### Comparison of density, minimum direct gap and mean nearest-neighbour distance across crystals of space group P6_3mc

Calculations with rVV10 in Quantum ESPRESSO 7.5 were carried out for 8 crystals of space group P6_3mc, and the resulting density, minimum direct gap and mean nearest-neighbour distance are tabulated below. The mean atomic mass is not a result of the calculations but follows directly from the chemical formula.

| crystal | density (g/cm³) | mean atomic mass (u) | minimum direct gap (eV) | mean nearest-neighbour distance (Å) |
|---|---|---|---|---|
| PbI2 | 5.987 | 153.7 | 2.0 | 3.28 |
| SiC | 3.124 | 20.0 | 3.3 | 1.90 |
| PbBr2 | 5.742 | 122.3 | 2.2 | 3.08 |
| MoTe2 | 7.200 | 117.0 | 0.9 | 2.78 |
| ZnS | 3.977 | 48.7 | 1.8 | 2.36 |
| PbCl2 | 5.341 | 92.7 | 3.5 | 2.96 |
| SnS2 | 4.291 | 60.9 | 1.2 | 2.62 |
| MgS | 2.037 | 28.2 | 3.3 | 2.46 |

The largest mean nearest-neighbour distance in the table is found for PbI2, at 3.28 Å, and the smallest mean nearest-neighbour distance for SiC, at 1.90 Å. Crystals with a higher mean atomic mass are generally found to have a larger mean nearest-neighbour distance as well, although the trend is not followed in every case. Exceptions do occur. For MoTe2, a mean atomic mass of 117.0 u is found together with a mean nearest-neighbour distance of 2.78 Å, and for PbCl2, a mean atomic mass of 92.7 u together with a mean nearest-neighbour distance of 2.96 Å. Thus MoTe2 has the higher mean atomic mass, but its mean nearest-neighbour distance is smaller. Along PbCl2 2.96 Å, PbBr2 3.08 Å, PbI2 3.28 Å, where one element moves down its group while the rest is kept fixed, the mean nearest-neighbour distance increases steadily.